**Crystals that contain sulfur and their calculated elastic constant C12, Poisson's ratio, Debye temperature and shear modulus**

For 13 crystals that contain sulfur, the elastic constant C12, Poisson's ratio, Debye temperature and shear modulus listed in the table are results of calculations carried out with UPET at the PET-OMat-S level.

| crystal | structure | C12 (GPa) | Poisson's ratio | elastic Debye temperature (K) | shear modulus (GPa) |
|---|---|---|---|---|---|
| Li3VS4 | P-43m | 2.82 | 0.30 | 208.58 | 5 |
| Cd5Hg2S7 | R3m | 40.18 | 0.35 | 204.36 | 18 |
| Ag2Bi2SeS3 | R-3m | 48.53 | 0.38 | 167.36 | 15 |
| Be3CdSeS3 | R3m | 35.52 | 0.26 | 415.96 | 40 |
| ZnCd5Se4S2 | P3m1 | 39.00 | 0.34 | 204.89 | 17 |
| Be4SeS3 | P-43m | 57.92 | 0.21 | 616.43 | 62 |
| Ni4GeS8 | F-43m | 33.24 | 0.36 | 274.73 | 19 |
| Zn2Be2SeS3 | P3m1 | 47.80 | 0.28 | 406.71 | 39 |
| Al2CdS4 | spinel | 70.29 | 0.34 | 355.70 | 29 |
| Cu3PS3 | R3c | 47.04 | 0.30 | 282.31 | 21 |
| GaAgHg2S4 | I-42m | 47.21 | 0.35 | 198.82 | 18 |
| InTlCu2S4 | I-4 | 49.72 | 0.32 | 248.64 | 24 |
| MoTeS | F-43m | 54.92 | 0.36 | 209.17 | 19 |

The highest Poisson's ratio in the set belongs to Ag2Bi2SeS3 (0.38), and the lowest to Be4SeS3 (0.21). Taken together, the entries show the Debye temperature falling as the Poisson's ratio grows in most cases, so that a higher Poisson's ratio mostly goes with a lower Debye temperature. One pair that goes against it is Ni4GeS8 and ZnCd5Se4S2. Although Ni4GeS8 has the higher Poisson's ratio, 0.36 compared with 0.34, its Debye temperature of 274.73 K is higher than the 204.89 K of ZnCd5Se4S2. Averaged over the 3 crystals that contain beryllium, the Poisson's ratio is 0.25, while the other crystals average 0.34.